Maximum shift of a host atom and outward shift of the neighbours for a set of arsenic vacancies in crystals that contain arsenic

The following values of the maximum shift of a host atom and outward shift of the neighbours refer to 10 arsenic vacancies in crystals that contain arsenic and were obtained from PBEsol calculations performed with the unnamed plane-wave code.

```
crystal      crystal structure                                      defect  max. shift of a host atom (Å)  mean outward shift of neighbours (Å)
Ga4BSb2As3                 R3m  As vacancy (site 1 of 3), cell of 39 atoms                          2.288                                 -0.59
Al2SbAs                   P3m1  As vacancy (site 2 of 3), cell of 47 atoms                          1.118                                 -0.42
In2SbAs                  P-4m2                As vacancy, cell of 31 atoms                          0.608                                 -0.41
Ga3In4As7                  R3m  As vacancy (site 4 of 7), cell of 41 atoms                          1.058                                 -0.30
Ga5As4P                     Cm  As vacancy (site 1 of 4), cell of 29 atoms                          0.758                                 -0.24
Ge3As4                    P31c  As vacancy (site 3 of 4), cell of 27 atoms                          0.599                                 -0.22
In3AsP2                   P3m1                As vacancy, cell of 23 atoms                          0.339                                 -0.19
AlGa3In2As6                 Cm  As vacancy (site 6 of 6), cell of 35 atoms                          0.469                                 -0.18
FeAsS                   P2_1/c                As vacancy, cell of 35 atoms                          0.111                                  0.03
CdPbAs2                  I-42d                As vacancy, cell of 31 atoms                          0.562                                  0.03
```

Of all entries, the maximum shift of a host atom is largest for the As vacancy in Ga4BSb2As3 and smallest for the As vacancy in FeAsS, the values being 2.288 Å and 0.111 Å respectively. Taken as a whole, the data suggest that a larger outward shift of the neighbours is usually accompanied by a smaller maximum shift of a host atom. One departure from this pattern concerns the As vacancy in CdPbAs2 and the As vacancy in In3AsP2. The outward shift of the neighbours of the As vacancy in CdPbAs2 is larger (0.03 Å against -0.19 Å), while its maximum shift of a host atom is larger (0.562 Å against 0.339 Å). The 3 crystals that contain antimony have a mean maximum shift of a host atom of 1.338 Å, against 0.557 Å for the remaining entries.